### Table of density, mean nearest-neighbour distance and band gap for crystals of space group P1

The table lists the density, mean nearest-neighbour distance and band gap of 10 crystals of space group P1, calculated with AM05 in SIESTA. The mean atomic mass is not a calculated result but follows directly from the formula. As is usual for AM05, the calculated band gaps are likely to be smaller than those measured.

```json
[
  {"crystal": "Sr4Hf4Pb4BiAs", "density (g/cm³)": 9.1, "mean nearest-neighbour distance (Å)": 2.916, "mean atomic mass (u)": 155.51, "band gap (eV)": 0.0},
  {"crystal": "In4As2PN", "density (g/cm³)": 5.6, "mean nearest-neighbour distance (Å)": 2.400, "mean atomic mass (u)": 81.76, "band gap (eV)": 0.0},
  {"crystal": "MgTiS3", "density (g/cm³)": 2.8, "mean nearest-neighbour distance (Å)": 2.367, "mean atomic mass (u)": 33.67, "band gap (eV)": 0.2},
  {"crystal": "Zr3HfSe8", "density (g/cm³)": 6.6, "mean nearest-neighbour distance (Å)": 2.655, "mean atomic mass (u)": 90.33, "band gap (eV)": 0.3},
  {"crystal": "Zr3HfS8", "density (g/cm³)": 5.0, "mean nearest-neighbour distance (Å)": 2.517, "mean atomic mass (u)": 59.05, "band gap (eV)": 0.5},
  {"crystal": "Al5GaSb2As4", "density (g/cm³)": 4.1, "mean nearest-neighbour distance (Å)": 2.501, "mean atomic mass (u)": 62.32, "band gap (eV)": 1.0},
  {"crystal": "NbVZnCdO7", "density (g/cm³)": 4.7, "mean nearest-neighbour distance (Å)": 1.835, "mean atomic mass (u)": 39.42, "band gap (eV)": 2.7},
  {"crystal": "Zr3HfO8", "density (g/cm³)": 6.9, "mean nearest-neighbour distance (Å)": 2.080, "mean atomic mass (u)": 48.35, "band gap (eV)": 3.6},
  {"crystal": "La2B4BrClO8", "density (g/cm³)": 4.3, "mean nearest-neighbour distance (Å)": 1.679, "mean atomic mass (u)": 35.28, "band gap (eV)": 3.9},
  {"crystal": "SiO2", "density (g/cm³)": 2.0, "mean nearest-neighbour distance (Å)": 1.629, "mean atomic mass (u)": 20.03, "band gap (eV)": 6.1}
]
```

- In terms of mean nearest-neighbour distance, Sr4Hf4Pb4BiAs comes top with 2.916 Å and SiO2 bottom with 1.629 Å.
- As a rule, though not always, a higher mean atomic mass comes with a larger mean nearest-neighbour distance.
- Compare In4As2PN and Zr3HfS8: the mean atomic mass is higher for In4As2PN (81.76 u as opposed to 59.05 u), yet the mean nearest-neighbour distance of In4As2PN is smaller, at 2.400 Å against 2.517 Å.
- NbVZnCdO7 and MgTiS3 also run against the trend: NbVZnCdO7 has the higher mean atomic mass (39.42 u against 33.67 u), yet its mean nearest-neighbour distance of 1.835 Å is smaller than that of MgTiS3 (2.367 Å).
- The mean nearest-neighbour distance increases steadily through Zr3HfO8 2.080 Å, Zr3HfS8 2.517 Å, Zr3HfSe8 2.655 Å, where a single element is exchanged for the next one down the group.